A look at band gaps in crystals of four elements

Using the unnamed code and HSE06+D3(BJ), we calculated the band gaps for 11 crystals of four elements, and the table shows the results. For the geometry, an earlier relaxation with r2SCAN was used. Mean atomic masses need no calculations of this kind, since the formula fixes them.

```
crystal    structure  band gap (eV)  mean atomic mass (u)
Ba2HfTiO6     P4/mmm          3.292                  59.7
KScHf2O6        Amm2          5.217                  53.7
KScZr2O6        Amm2          5.082                  36.2
Cs2YAgF6       Fm-3m          5.321                  57.7
Ba2ZrTiO6     P4/mmm          3.746                  51.0
Mg4HfSnO8       C2/m          4.846                  37.3
Mg4HfTiO8       C2/m          4.671                  32.3
Al4GaAsP4        R3m          2.081                  37.6
SrCaZn4P4       C2/m          1.488                  51.3
KScTi2O6        Amm2          4.037                  27.6
MgZn2CdS4       P3m1          2.798                  49.5
```

In this table, band gap and mean atomic mass show no clear connection. Cs2YAgF6 has the largest band gap in the table, at 5.321 eV, and SrCaZn4P4 the smallest, at 1.488 eV.

Among the 7 crystals that contain oxygen, the mean band gap is 4.413 eV. The remaining crystals average 2.922 eV. Swap one element for the next one down its group, and the band gap goes up every time: KScTi2O6 4.037 eV, KScZr2O6 5.082 eV, KScHf2O6 5.217 eV.